## Crystals that contain oxygen: density, volume per atom and band gap

Calculations with MS2 in VASP 6.6.1 gave the density, volume per atom and band gap of 11 crystals that contain oxygen shown in the table.

```
crystal,structure,density (g/cm³),volume per atom (Å³),band gap (eV)
PrO2,fluorite,7.310,13.09,0.0
CeO2,fluorite,7.203,13.23,2.1
NbO,Pm-3m,7.112,12.71,0.0
ZrO,P-62m,6.954,12.80,0.0
Nb4P2O,P-6m2,6.827,15.62,0.0
BaTiO3,Amm2,6.035,12.83,2.1
Y2GaInO6,P-6m2,5.735,13.27,2.6
BaO,P6_3/mmc,5.198,24.49,2.4
Mg2TiO4,spinel,3.616,10.53,4.8
Nb2O5,I4/mmm,3.362,18.75,1.2
LiO,P4_2/mnm,1.989,9.57,3.7
```

- A higher density mostly goes with a smaller band gap.
- CeO2 and Nb4P2O do not follow this tendency. The density of CeO2 is higher (7.203 g/cm³ vs. 6.827 g/cm³), yet its band gap is larger than that of Nb4P2O (2.1 eV vs. 0.0 eV).
- With density values of 7.203 g/cm³ and 7.112 g/cm³, CeO2 and NbO are close in density. Their band gap differs clearly: 2.1 eV against 0.0 eV.
- For the 3 entries that contain niobium, the mean band gap is 0.4 eV. It is 2.2 eV for all other entries.